For 6 crystals with the wurtzite structure, we calculated the lattice parameter a and density with PBE in the unnamed code, and the results are gathered in the table below. Unlike the other columns, the mean atomic mass needs no calculation of the crystal. The formula fixes it.

| crystal | mean atomic mass (u) | a (Å) | density (g/cm³) |
|---|---|---|---|
| CuCl | 49.50 | 3.8185 | 4.1 |
| SiSn | 73.40 | 4.2791 | 4.4 |
| ZnO | 40.69 | 3.2795 | 5.5 |
| GeC | 42.32 | 3.2484 | 5.8 |
| WP | 107.41 | 3.0473 | 10.9 |
| WN | 98.92 | 2.9161 | 13.8 |

Crystals with a higher density mostly have a smaller lattice parameter a, although this is a tendency rather than a strict rule. Compare SiSn with CuCl. Although the density of SiSn (4.4 g/cm³) is higher than that of CuCl (4.1 g/cm³), the lattice parameter a of SiSn (4.2791 Å) is larger than that of CuCl (3.8185 Å). Among these crystals, SiSn has the largest lattice parameter a, at 4.2791 Å, and WN the smallest lattice parameter a, at 2.9161 Å.